For 7 crystals of four elements, the table lists transverse speed of sound, longitudinal speed of sound, Young's modulus and volume per atom as calculated at the PBEsol level in GPAW.

```
crystal     structure  transverse speed of sound (km/s)  longitudinal speed of sound (km/s)  Young's modulus (GPa)  volume per atom (Å³)
Hf2TaNbC4      P4/mmm                              4.22                                6.92                 521.90                  11.6
Cs2NbSbO6       Fm-3m                              4.06                                6.72                 278.12                  13.8
CdSiCS           P3m1                              3.58                                6.45                 162.99                  15.4
KYSO             P2/m                              3.33                                5.55                  92.20                  21.5
SrCaMg4Sb4       C2/m                              2.58                                4.36                  67.50                  28.6
Cs2AgAsBr6      Fm-3m                              1.57                                3.06                  31.88                  31.6
K2InAgCl6       Fm-3m                              1.71                                3.82                  25.52                  27.0
```

Where the longitudinal speed of sound is higher, the volume per atom tends to be smaller. SrCaMg4Sb4 and K2InAgCl6 go against this: SrCaMg4Sb4 has the higher longitudinal speed of sound of the two (4.36 km/s against 3.82 km/s), yet its volume per atom is larger (28.6 Å³ against 27.0 Å³). Cs2AgAsBr6 has the largest volume per atom in the table, at 31.6 Å³, and Hf2TaNbC4 the smallest, at 11.6 Å³.